**Elastic constant C44, maximum zone-centre phonon frequency without LO shift and density of states near the Fermi level of crystals of two elements from calculation**

We calculated the elastic constant C44, maximum zone-centre phonon frequency without LO shift and density of states near the Fermi level of 10 crystals of two elements with PBE, using the unnamed plane-wave code, and collect the results in the table below.

| crystal | C44 (GPa) | max. phonon at Γ, no LO shift (cm⁻¹) | DOS within 0.2 eV of the Fermi level (states/eV per atom) |
|---|---|---|---|
| CrN (WC type) | 169.09 | 574.3 | 0.71 |
| TaV2 (cubic Laves) | 33.53 | 358.4 | 1.35 |
| InPb (CsCl type) | 12.18 | 72.8 | 0.52 |
| TaZn2 (cubic Laves) | 92.18 | 329.5 | 0.41 |
| ZrRu (CsCl type) | 63.40 | 181.0 | 0.30 |
| LaY (P3m1) | 18.81 | 124.7 | 1.57 |
| HfB2 (P6/mmm) | 260.19 | 799.8 | 0.10 |
| NiSi2 (fluorite) | 70.00 | 313.5 | 0.30 |
| CoCu (WC type) | 46.81 | 258.8 | 0.97 |
| MnZn3 (Cu3Au type) | 67.33 | 222.9 | 0.58 |

Among the crystals considered, HfB2 has the highest maximum zone-centre phonon frequency without LO shift (799.8 cm⁻¹), whereas InPb has the lowest maximum zone-centre phonon frequency without LO shift (72.8 cm⁻¹). In general, the maximum zone-centre phonon frequency without LO shift increases with the elastic constant C44, so that a higher elastic constant C44 mostly goes along with a higher maximum zone-centre phonon frequency without LO shift. Comparing MnZn3 and TaV2 shows a deviation from this behaviour, since MnZn3 combines a higher elastic constant C44 (67.33 GPa against 33.53 GPa) with a maximum zone-centre phonon frequency without LO shift that is lower (222.9 cm⁻¹ against 358.4 cm⁻¹).